### Computed values of density of states near the Fermi level and Fermi velocity for crystals of space group P-6m2

This table holds calculated density of states near the Fermi level and Fermi velocity for 9 crystals of space group P-6m2. I ran the calculations in Elk at the WC level. Before the calculations, the crystal structures had been relaxed with PBE. The column with the mean atomic mass is taken from the formula, not from the calculations.

| crystal | mean atomic mass (u) | DOS within 0.2 eV of the Fermi level (states/eV per atom) | mean Fermi velocity (×10⁵ m/s) |
|---|---|---|---|
| HfNbC2 | 73.85 | 0.71 | 2.973 |
| TiMoSi2 | 50.00 | 0.47 | 3.956 |
| TiWSi2 | 71.97 | 0.43 | 4.422 |
| Cd2BiCl | 117.31 | 0.27 | 4.812 |
| RhRu3 | 101.53 | 0.90 | 5.203 |
| LaGePb | 139.58 | 0.62 | 5.252 |
| W2CO | 98.92 | 0.51 | 5.326 |
| TiNbSi2 | 49.24 | 0.49 | 5.613 |
| LuGaGe | 105.77 | 0.30 | 6.374 |

Of the crystals listed, LuGaGe has the highest Fermi velocity (6.374 ×10⁵ m/s) and HfNbC2 the lowest Fermi velocity (2.973 ×10⁵ m/s). There is no clear tendency linking the mean atomic mass with the Fermi velocity among these crystals. I would point to TiMoSi2 and TiNbSi2, whose mean atomic mass is 50.00 u and 49.24 u, nearly the same, while the Fermi velocity is 3.956 ×10⁵ m/s for TiMoSi2 and 5.613 ×10⁵ m/s for TiNbSi2.